**Lattice thermal conductivity at 300 K, formation energy and density for a set of crystals of space group Pmc2_1**

This table gives the lattice thermal conductivity at 300 K, formation energy and density of 12 crystals of space group Pmc2_1. The figures were calculated, using PBEsol within the unnamed code.

```
crystal   lattice thermal conductivity at 300 K (W/(m K))  formation energy (eV/atom)  density (g/cm³)
HgCdTe2                                              1.55                       −0.25             6.86
GaInN2                                              70.41                       −0.26             6.64
ZnCdTe2                                              5.42                       −0.38             5.82
GaInSbAs                                             9.70                       −0.12             5.60
ZnBeTe2                                             17.76                       −0.36             5.51
GaInAsP                                             22.33                       −0.26             5.04
ZnBeSe2                                             18.50                       −0.72             4.95
MgCdTe2                                              3.87                       −0.60             4.82
MgZnTe2                                              7.61                       −0.59             4.68
HfTiO4                                               3.05                       −3.20             4.39
MgZnSe2                                              9.78                       −0.93             4.24
MgZnS2                                              12.85                       −1.12             3.06
```

As a general trend, a crystal with a higher formation energy tends to have a higher density too. Compare GaInAsP with ZnCdTe2. The formation energy is −0.26 eV/atom for GaInAsP and −0.38 eV/atom for ZnCdTe2, so GaInAsP has the higher formation energy, but its density is lower: 5.04 g/cm³ against 5.82 g/cm³. For the formation energy, the extremes are GaInSbAs (−0.12 eV/atom) and HfTiO4 (−3.20 eV/atom), the former being the highest and the latter the lowest.